Computed volume per atom and minimum direct gap in crystals that contain fluorine

The following table gives the volume per atom and minimum direct gap of 15 crystals that contain fluorine. Every value in it was calculated with PBE in ABINIT.

```
crystal           structure  volume per atom (Å³)  minimum direct gap (eV)
Na2CaOF2             P4/mmm                 16.98                     2.19
CsNaF2               P4/mmm                 22.86                     4.17
K4LiGaF8               C2/m                 16.02                     4.70
KZnF3      cubic perovskite                 14.01                     5.27
Cs2LiInF6             Fm-3m                 17.42                     5.27
LiZnF3     cubic perovskite                 13.00                     5.32
Cs2RbInF6             Fm-3m                 22.51                     5.42
K4LiAlF8               C2/m                 15.48                     5.72
KF                rock salt                 19.87                     5.99
NaF               rock salt                 13.12                     6.06
KBe2BO3F2               R32                 12.40                     6.06
Na2LiScF6             Fm-3m                 12.90                     6.12
BaSrF4               Pmn2_1                 17.06                     6.91
CsCaF3     cubic perovskite                 19.26                     6.95
YF3               ReO3 type                 21.02                     7.62
```

In this set, the volume per atom and the minimum direct gap appear to vary independently of each other.